This table lists the density, formation energy and volume per atom of 8 crystals that contain selenium. The values were calculated with PBE+rVV10L in VASP. The mean atomic mass column was not calculated. It comes from the formula of each crystal.

```
crystal    structure  density (g/cm³)  formation energy (eV/atom)  mean atomic mass (u)  volume per atom (Å³)
TiMoSe4         Imma             6.12                       -0.71                  76.6                20.785
Ga3InSe4        P3m1             5.00                       -0.53                  80.0                26.578
Zn2TeSe         P3m1             5.37                       -0.51                  84.3                26.089
TiSn2Se6       P-3m1             5.54                       -0.58                  84.3                25.273
Ge2Sb2Se5      P-3m1             5.73                       -0.27                  87.1                25.229
SnTeSe         P-3m1             6.14                       -0.14                 108.4                29.311
Bi2SbSe3        P3m1             7.32                       -0.30                 129.4                29.359
Hg2TeSe         P3m1             7.62                       -0.12                 151.9                33.097
```

The density and the mean atomic mass seem to rise together. There may be exceptions to this. The trend does not hold for TiMoSe4 and Zn2TeSe. TiMoSe4 has a density of 6.12 g/cm³, while Zn2TeSe has 5.37 g/cm³. However, TiMoSe4 has a mean atomic mass of 76.6 u, which is lower than the 84.3 u of Zn2TeSe. Why is Zn2TeSe less dense than TiMoSe4, even with its heavier atoms? The answer lies in the volume per atom. In Zn2TeSe it is 26.089 Å³. In TiMoSe4 it is 20.785 Å³. The larger volume outweighs the extra mass. In density, TiMoSe4 and SnTeSe are very close, at 6.12 g/cm³ and 6.14 g/cm³. In mean atomic mass, they are far apart, at 76.6 u and 108.4 u.